Calculated formation energy, Fermi velocity and density for crystals of space group R-3m

For 8 crystals of space group R-3m, formation energy, Fermi velocity and density were computed at the PBE level with Quantum ESPRESSO, as listed below.

| crystal | formation energy (eV/atom) | mean Fermi velocity (×10⁵ m/s) | density (g/cm³) |
|---|---|---|---|
| AlPb | 0.282 | 12.3 | 7.569 |
| TaCu | 0.259 | 5.2 | 12.995 |
| VAlC2 | -0.020 | 5.1 | 4.567 |
| AlAg | -0.047 | 10.2 | 6.601 |
| NbAl | -0.103 | 4.7 | 5.729 |
| In2PTe | -0.165 | 11.1 | 6.313 |
| Zr2BC | -0.663 | 5.5 | 6.161 |
| TiVC2 | -0.711 | 4.1 | 5.360 |

A higher Fermi velocity tends to go with a higher density in this set. The trend breaks for In2PTe and TaCu. Although the Fermi velocity of In2PTe is higher, at 11.1 ×10⁵ m/s against 5.2 ×10⁵ m/s, its density of 6.313 g/cm³ is lower than the 12.995 g/cm³ of TaCu.